**Results for point defects in crystals that contain oxygen: maximum atomic spin moment, gap between filled and empty levels and outward shift of the neighbours**

We calculated the maximum atomic spin moment, gap between filled and empty levels and outward shift of the neighbours of 10 point defects in crystals that contain oxygen with PBEsol, using Quantum ESPRESSO, and the results are given below.

```
crystal     crystal structure                                             defect  max. spin moment of an atom (μB)  gap between filled and empty levels (eV)  mean outward shift of neighbours (Å)
Zr3HfO8                 P-42m         Zr vacancy (site 1 of 2), cell of 23 atoms                               0.6                                       0.2                                  0.06
ZrO2                 P4_2/nmc                       Zr vacancy, cell of 23 atoms                               0.6                                       0.2                                  0.06
WMoO6                    P4mm                       Mo vacancy, cell of 31 atoms                               1.8                                       0.0                                 −0.15
WO3                 ReO3 type                        W vacancy, cell of 31 atoms                               0.7                                       0.0                                  0.02
AlGaO3                     R3         Ga vacancy (6-fold site), cell of 39 atoms                               0.3                                       0.0                                  0.10
Zn2Al3GaO8               R-3m                       Al vacancy, cell of 27 atoms                               0.4                                       0.0                                  0.17
NaLiNb2O6                  R3  Li-on-Nb antisite (site 1 of 2), cell of 40 atoms                               0.7                                       0.0                                  0.10
BeO                  wurtzite                       Be vacancy, cell of 35 atoms                               0.3                                       0.0                                  0.17
BaSrMn2O6            P6_3/mmc                       Ba vacancy, cell of 39 atoms                               2.3                                       0.0                                  0.01
Hf3TiO8                 P-43m                       Hf vacancy, cell of 23 atoms                               0.5                                       0.0                                  0.23
```

The outward shift of the neighbours ranged from −0.15 Å for the Mo vacancy in WMoO6 to 0.23 Å for the Hf vacancy in Hf3TiO8. Crystals with a larger maximum atomic spin moment mostly had a smaller outward shift of the neighbours.

One exception was the Hf vacancy in Hf3TiO8: its maximum atomic spin moment was larger than that of the Ga vacancy in AlGaO3 (0.5 μB against 0.3 μB), yet its outward shift of the neighbours was larger (0.23 Å against 0.10 Å). The tendency also failed for the Li-on-Nb antisite in NaLiNb2O6 and the Zr vacancy in Zr3HfO8. Here the Li-on-Nb antisite in NaLiNb2O6 was the crystal with the larger maximum atomic spin moment, 0.7 μB compared with 0.6 μB, and still its outward shift of the neighbours was larger than that of the Zr vacancy in Zr3HfO8: 0.10 Å against 0.06 Å.